# Values of mean nearest-neighbour distance and elastic constant C13 for a set of crystals that contain cadmium

Below are the mean nearest-neighbour distance and elastic constant C13 of 7 crystals that contain cadmium, all calculated with bond-order in LAMMPS.

<table>
<tr><th>crystal</th><th>mean nearest-neighbour distance (Å)</th><th>C13 (GPa)</th></tr>
<tr><td>CdTe (wurtzite)</td><td>2.8077</td><td>24</td></tr>
<tr><td>ZnCd4Te5 (R3m)</td><td>2.7451</td><td>26</td></tr>
<tr><td>Cd5Te4Se (R3m)</td><td>2.7437</td><td>25</td></tr>
<tr><td>ZnCdTe2 (P3m1)</td><td>2.6666</td><td>29</td></tr>
<tr><td>Cd2TeSe (P3m1)</td><td>2.6634</td><td>28</td></tr>
<tr><td>Cd2TeSe (R3m)</td><td>2.6625</td><td>28</td></tr>
<tr><td>Zn4CdTe5 (R3m)</td><td>2.6249</td><td>36</td></tr>
</table>

Broadly speaking, a crystal with a larger mean nearest-neighbour distance has a lower elastic constant C13, but the pattern is not strict. Against this, ZnCdTe2 has a larger mean nearest-neighbour distance than Cd2TeSe (R3m) (2.6666 Å against 2.6625 Å), while its elastic constant C13 is higher: 29 GPa against 28 GPa. A mean elastic constant C13 of 30 GPa holds for the 3 crystals that contain zinc, compared with 26 GPa for the others. In terms of elastic constant C13, the range runs from 24 GPa for CdTe up to 36 GPa for Zn4CdTe5.